# Electron affinity, band gap and ionisation energy of films with (100) faces

The table below lists the electron affinity, band gap and ionisation energy of 18 films with (100) faces, calculated with PBE in VASP.

```json
[
  {"crystal": "MgZnF4(100)", "crystal structure": "Cmmm", "film": "10.1 Å", "electron affinity (eV)": 4.7, "band gap (eV)": 4.1, "ionisation energy (eV)": 8.741},
  {"crystal": "AlGaTeO6(100)", "crystal structure": "P-42_1m", "film": "4.6 Å", "electron affinity (eV)": 6.2, "band gap (eV)": 1.8, "ionisation energy (eV)": 8.027},
  {"crystal": "TiO2(100)", "crystal structure": "P4_2/mnm", "film": "9.3 Å", "electron affinity (eV)": 5.3, "band gap (eV)": 2.4, "ionisation energy (eV)": 7.678},
  {"crystal": "CdSO4(100)", "crystal structure": "Pmn2_1", "film": "13.2 Å", "electron affinity (eV)": 4.9, "band gap (eV)": 2.7, "ionisation energy (eV)": 7.589},
  {"crystal": "Ta2O5(100)", "crystal structure": "Cmmm", "film": "3.9 Å", "electron affinity (eV)": 3.8, "band gap (eV)": 3.0, "ionisation energy (eV)": 6.761},
  {"crystal": "LiAgF2(100)", "crystal structure": "Pmn2_1", "film": "7.8 Å", "electron affinity (eV)": 4.7, "band gap (eV)": 1.3, "ionisation energy (eV)": 5.956},
  {"crystal": "SrCdGeTe4(100)", "crystal structure": "–", "film": "13 Å, Te at the surface", "electron affinity (eV)": 4.8, "band gap (eV)": 0.6, "ionisation energy (eV)": 5.406},
  {"crystal": "Al2GaAs3(100)", "crystal structure": "Imm2", "film": "10.2 Å", "electron affinity (eV)": 4.4, "band gap (eV)": 0.8, "ionisation energy (eV)": 5.190},
  {"crystal": "AlIn2As3(100)", "crystal structure": "I-4m2", "film": "4.3 Å", "electron affinity (eV)": 3.6, "band gap (eV)": 1.5, "ionisation energy (eV)": 5.173},
  {"crystal": "CdPbTe2(100)", "crystal structure": "Pmn2_1", "film": "4.6 Å", "electron affinity (eV)": 4.1, "band gap (eV)": 1.0, "ionisation energy (eV)": 5.156},
  {"crystal": "Al3AsN2(100)", "crystal structure": "Imm2", "film": "4.9 Å", "electron affinity (eV)": 4.1, "band gap (eV)": 1.0, "ionisation energy (eV)": 5.092},
  {"crystal": "In5AsN4(100)", "crystal structure": "Imm2", "film": "7.3 Å", "electron affinity (eV)": 4.5, "band gap (eV)": 0.5, "ionisation energy (eV)": 4.992},
  {"crystal": "Si2Sn(100)", "crystal structure": "I-4m2", "film": "4.1 Å, H-capped", "electron affinity (eV)": 3.5, "band gap (eV)": 1.3, "ionisation energy (eV)": 4.863},
  {"crystal": "AlIn2Sb3(100)", "crystal structure": "I-4m2", "film": "4.6 Å", "electron affinity (eV)": 3.8, "band gap (eV)": 1.1, "ionisation energy (eV)": 4.850},
  {"crystal": "CuSbS2(100)", "crystal structure": "Pnma", "film": "9.2 Å", "electron affinity (eV)": 4.2, "band gap (eV)": 0.4, "ionisation energy (eV)": 4.524},
  {"crystal": "Cs2S3(100)", "crystal structure": "Cmc2_1", "film": "11.7 Å", "electron affinity (eV)": 2.7, "band gap (eV)": 1.5, "ionisation energy (eV)": 4.189},
  {"crystal": "SrZnPF(100)", "crystal structure": "–", "film": "8 Å, Zn at the surface", "electron affinity (eV)": 2.6, "band gap (eV)": 1.3, "ionisation energy (eV)": 3.868},
  {"crystal": "Sc5GaN6(100)", "crystal structure": "C2/m", "film": "13.5 Å", "electron affinity (eV)": 3.3, "band gap (eV)": 0.2, "ionisation energy (eV)": 3.503}
]
```

At 6.2 eV, the electron affinity of AlGaTeO6(100) is the largest listed here. The smallest value, 2.6 eV, is that of SrZnPF(100). Taken as a whole, the table shows a tendency for the electron affinity to be larger in crystals whose ionisation energy is higher. For Ta2O5(100) (ionisation energy 6.761 eV, electron affinity 3.8 eV) and In5AsN4(100) (ionisation energy 4.992 eV, electron affinity 4.5 eV), the tendency fails: the higher ionisation energy belongs to Ta2O5(100), yet its electron affinity is smaller. Averaged over the 4 crystals that contain oxygen, the electron affinity is 5.0 eV, compared with 3.9 eV for the rest.